We calculated the density of states near the Fermi level, volume per atom and elastic constant C33 of 11 crystals that contain niobium with PBEsol, using GPAW, and collect the values below.

\begin{tabular}{lrrrr}
\hline
crystal & structure & DOS within 0.2 eV of the Fermi level (states/eV per atom) & volume per atom (Å³) & C33 (GPa) \\
\hline
NbMo2 & P-3m1 & 0.5 & 15.9 & 340.5 \\
Ti2TaNbC4 & P4/mmm & 0.3 & 10.5 & 687.2 \\
Ta2NbP3 & P-62m & 0.2 & 15.5 & 438.5 \\
Ta2NbC3 & P-3m1 & 0.3 & 11.0 & 571.7 \\
NbS & I4\_1md & 0.6 & 15.1 & 286.9 \\
NbWSiC & P3m1 & 0.7 & 13.0 & 458.9 \\
NbP2 & I4/mmm & 0.4 & 14.0 & 468.7 \\
TiNbAlW & P4mm & 0.6 & 16.1 & 231.4 \\
NbB2 & P6/mmm & 0.3 & 9.1 & 470.6 \\
NbMoGe4 & P4/mmm & 0.3 & 15.4 & 354.2 \\
NbAlCo2 & P4/mmm & 0.7 & 12.5 & 316.9 \\
\hline
\end{tabular}

- In most pairs of crystals, the one with the larger volume per atom has the lower elastic constant C33.
- Compare Ta2NbP3 and NbAlCo2: the volume per atom is 15.5 Å³ for Ta2NbP3 and 12.5 Å³ for NbAlCo2, while the elastic constant C33 is 438.5 GPa and 316.9 GPa. Against the tendency, the elastic constant C33 of Ta2NbP3 is higher.
- Among the 3 crystals that contain carbon, the elastic constant C33 averages 572.6 GPa. Outside this group the average is 363.5 GPa.